Substitution energy, density of states near the Fermi level and change in volume per atom in gold-doped crystals

The table holds calculated substitution energy, density of states near the Fermi level and change in volume per atom. It covers 11 gold-doped crystals. The calculations used r2SCAN+rVV10 in the unnamed plane-wave code.

```
crystal	crystal structure	defect	substitution energy (eV)	DOS within 0.4 eV of the Fermi level (states/eV per atom)	change in volume (%)
ThNi2	cubic Laves	Au-doped, cell of 24 atoms	0.07	1.009	2.306
Pt2Ge	P-62m	Au-doped, cell of 27 atoms	0.46	0.159	0.602
ThOs2Si2	I4/mmm	Au-doped, cell of 25 atoms	0.75	0.387	0.576
Ge2Sb2Te5	P-3m1	Au-doped, cell of 36 atoms	0.25	0.196	-0.334
InPd3	I4/mmm	Au-doped, cell of 32 atoms	0.08	0.423	0.536
PtMo3	Pm-3n	Au-doped, cell of 32 atoms	1.10	0.940	0.302
AlPd	CsCl type	Au-doped, cell of 32 atoms	1.11	0.313	0.703
FeNi3	Cu3Au type	Au-doped, cell of 32 atoms	0.88	0.629	2.206
Fe	fcc	Au-doped, cell of 27 atoms	0.24	0.862	1.812
Ru	hcp	Au-doped, cell of 36 atoms	1.19	0.756	0.686
Ti	hcp	Au-doped, cell of 36 atoms	-0.80	1.135	-0.319
```

Au-doped ThNi2 has the largest change in volume per atom in the table, 2.306 %. Au-doped Ge2Sb2Te5 has the smallest change in volume per atom, -0.334 %. The density of states near the Fermi level does not predict the change in volume per atom here. No clear tendency is visible.

All defects carry no charge. Energies are given for exchange of atoms with the pure elements.